### Crystals that contain phosphorus, with calculated transverse speed of sound, density, elastic constant C12 and longitudinal speed of sound

MACE was used to calculate the transverse speed of sound, density, elastic constant C12 and longitudinal speed of sound of 9 crystals that contain phosphorus with MACE-MPA-0, and the results were entered in the table.

```
crystal    structure  transverse speed of sound (km/s)  density (g/cm³)  C12 (GPa)  longitudinal speed of sound (km/s)
Lu2PN         P4/mmm                               3.1              9.3      110.4                               5.226
YOs4P12         Im-3                               3.7              7.7      109.0                               6.631
GaInP2        P4/mmm                               2.8              5.4       74.0                               5.137
InP         wurtzite                               2.5              4.5       55.4                               4.758
MnP2O6         P-31m                               4.7              4.1      113.2                               8.252
Al4Sb2AsP        R3m                               2.8              3.7       44.6                               5.278
Cu2PS4         I-42m                               2.3              3.5       21.3                               4.227
CaMgTi2P4     P4/mmm                               3.8              3.3       24.6                               6.679
Na3P       ReO3 type                               2.8              1.0        2.1                               4.895
```

Crystals with a higher density tended to have a higher elastic constant C12 as well. Compared with MnP2O6, YOs4P12 had a higher density, 7.7 g/cm³ against 4.1 g/cm³, but a lower elastic constant C12, 109.0 GPa against 113.2 GPa, contrary to the tendency.